## Elastic constant C13, bulk modulus, density and estimated Vickers hardness of crystals that contain antimony

Below are elastic constant C13, bulk modulus, density and estimated Vickers hardness of 12 crystals that contain antimony. We calculated them with UPET at the PET-MAD-S 1.6 level.

\begin{tabular}{lrrrrr}
\hline
crystal & structure & C13 (GPa) & bulk modulus (GPa) & density (g/cm³) & estimated Vickers hardness (GPa) \\
\hline
In4Sb3As & P-4m2 & 36.67 & 46.33 & 5.62 & 3 \\
In2SbAs & R3m & 29.96 & 48.42 & 5.60 & 3 \\
In4Sb2AsP & P3m1 & 29.47 & 50.49 & 5.44 & 4 \\
AlGaIn4Sb6 & P3m1 & 23.15 & 44.94 & 5.39 & 3 \\
AlIn3Sb3As & R3m & 27.84 & 47.88 & 5.31 & 3 \\
AlGaIn4Sb2As4 & P3m1 & 29.65 & 53.01 & 5.31 & 4 \\
AlIn3SbAs3 & P3m1 & 30.95 & 54.93 & 5.23 & 4 \\
AlIn2SbAs2 & P3m1 & 32.45 & 54.24 & 5.13 & 4 \\
Al2In3Sb3As2 & R3m & 29.16 & 50.48 & 5.07 & 4 \\
B8Sb3As2P3 & P3m1 & 35.84 & 135.08 & 4.95 & 16 \\
Al3Sb2As & I-4m2 & 41.38 & 55.38 & 4.06 & 5 \\
Al4Sb2AsP & P-42m & 44.74 & 60.25 & 3.73 & 5 \\
\hline
\end{tabular}

The elastic constant C13 ranges from 23.15 GPa for AlGaIn4Sb6 to 44.74 GPa for Al4Sb2AsP. In this table, elastic constant C13 and bulk modulus tend to rise together. The tendency does not hold for In4Sb3As compared with AlGaIn4Sb2As4. In4Sb3As has the higher elastic constant C13, 36.67 GPa against 29.65 GPa. Its bulk modulus of 46.33 GPa is still lower than the 53.01 GPa of AlGaIn4Sb2As4.